**Calculated density of states near the Fermi level, degree of spin polarisation near the Fermi level and maximum atomic spin moment of crystals that contain carbon**

The table lists the density of states near the Fermi level, degree of spin polarisation near the Fermi level and maximum atomic spin moment of 8 crystals that contain carbon, calculated with PW91 in FLEUR MaX-R8.1. All structures were first relaxed with PBE and then used for these calculations.

| crystal | structure | DOS within 0.2 eV of the Fermi level (states/eV per atom) | degree of spin polarisation (%) | max. spin moment of an atom (μB) |
|---|---|---|---|---|
| Mn3AlC | Pm-3m | 0.75 | 42.29 | 1.27 |
| CrInCN | P4/mmm | 0.50 | 51.47 | 2.69 |
| Mn3InC | Pm-3m | 1.10 | 45.80 | 1.88 |
| Mn3ZnC | Pm-3m | 0.65 | 34.31 | 2.21 |
| Mn6Cd2CN | P4/mmm | 0.74 | 21.86 | 3.03 |
| Cd2Co6CN | P4/mmm | 1.03 | 41.73 | 1.11 |
| Ti2CrCN2 | P-3m1 | 0.30 | 13.82 | 2.30 |
| Mn3SnC | Pm-3m | 0.80 | 36.58 | 1.06 |

- At the top of the density of states near the Fermi level scale stands Mn3InC with 1.10 states/eV per atom, at the bottom Ti2CrCN2 with 0.30 states/eV per atom.
- The maximum atomic spin moment broadly decreases as the density of states near the Fermi level increases across the table.
- The trend does not hold for Mn3InC relative to Mn3SnC. The density of states near the Fermi level is higher for Mn3InC (1.10 states/eV per atom) than for Mn3SnC (0.80 states/eV per atom), while the maximum atomic spin moment is larger for Mn3InC (1.88 μB) than for Mn3SnC (1.06 μB).
- Comparing Mn6Cd2CN with Ti2CrCN2 gives a further deviation, since Mn6Cd2CN combines the higher density of states near the Fermi level (0.74 states/eV per atom, against 0.30 states/eV per atom for Ti2CrCN2) with the larger maximum atomic spin moment (3.03 μB, against 2.30 μB).
- Mn3AlC and Mn6Cd2CN have nearly the same density of states near the Fermi level, 0.75 states/eV per atom and 0.74 states/eV per atom, but clearly different values of maximum atomic spin moment, 1.27 μB and 3.03 μB.